Band gap, median optical transition energy and reflectance at 589 nm calculated for crystals that contain oxygen

Using VASP with TASK, we calculated the band gap, median optical transition energy and reflectance at 589 nm of 12 crystals that contain oxygen. The table summarizes the values. Structural relaxation was done in advance with HSE06, and these calculations start from the relaxed structures.

| crystal | structure | band gap (eV) | median optical transition energy (eV) | reflectance at 589 nm (%) |
|---|---|---|---|---|
| TiSnO3 | P4mm | 1.829 | 7.375 | 16.90 |
| Ti2SnPbO6 | I4mm | 1.992 | 7.595 | 16.15 |
| Mg5HgO6 | P-6m2 | 0.694 | 8.082 | 6.18 |
| Ba2TaBiO6 | C2/m | 3.471 | 8.283 | 13.56 |
| BaO | NiAs type | 3.950 | 9.684 | 10.06 |
| Ba2SnO4 | I4/mmm | 4.286 | 10.638 | 9.33 |
| YAlO3 | cubic perovskite | 4.226 | 10.664 | 10.14 |
| LaAlO3 | cubic perovskite | 4.855 | 10.767 | 10.95 |
| Mg5CdO6 | P-6m2 | 3.248 | 12.554 | 5.67 |
| Mg5ZnO6 | P-6m2 | 4.454 | 13.133 | 5.23 |
| MgSiO3 | R-3 | 8.867 | 16.407 | 5.43 |
| MgSiO3 | Cmcm | 7.605 | 16.483 | 6.11 |

Of the crystals in the table, MgSiO3 (Cmcm) has the highest median optical transition energy, at 16.483 eV, and TiSnO3 has the lowest, at 7.375 eV. The band gap and the median optical transition energy mostly move in the same direction. A crystal with a larger band gap usually also has a higher median optical transition energy. One exception: Ba2SnO4 has a larger band gap than Mg5CdO6 (4.286 eV against 3.248 eV), while the median optical transition energy of Ba2SnO4 is lower (10.638 eV against 12.554 eV). Splitting the table by whether the crystals contain magnesium gives 5 crystals with a mean median optical transition energy of 13.332 eV, and a mean of 9.287 eV for the rest.